### Calculated density of states near the Fermi level, distance to the site's neighbours and change in volume per atom for point defects in crystals that contain lithium

The table lists density of states near the Fermi level, distance to the site's neighbours and change in volume per atom for 9 point defects in crystals that contain lithium, all calculated with PBE in CP2K.

| crystal | crystal structure | defect | DOS within 0.4 eV of the Fermi level (states/eV per atom) | mean distance to neighbours (Å) | change in volume (%) |
|---|---|---|---|---|---|
| LiNiO2 | I4_1/amd | 25% Ge | 0.3 | 1.94 | 3.4 |
| Li2Fe2AsP | P4mm | 25% Mg | 0.5 | 2.79 | 1.1 |
| LiFeP | P4/nmm | 25% Cd | 0.4 | 2.81 | 3.5 |
| Li4Fe4As3P | Amm2 | 12.5% Au | 0.6 | 2.82 | 0.7 |
| LiZnSb | P4/nmm | 25% Ge, +0.5% biaxial strain in the (100) plane | 0.2 | 2.83 | -3.3 |
| LiAlSi | P4/nmm | 25% Cd | 0.2 | 2.90 | 3.1 |
| NaLiSc2Te4 | P4/mmm | 12.5% Br | 0.2 | 3.03 | -0.4 |
| NaLiPt4 | F-43m | Ag-doped, cell of 24 atoms | 0.4 | 3.11 | -0.5 |
| Ca2LiMg | Heusler | Cu-doped, cell of 32 atoms | 0.8 | 3.29 | -1.9 |

Between the density of states near the Fermi level and the change in volume per atom there is no clear connection in this set.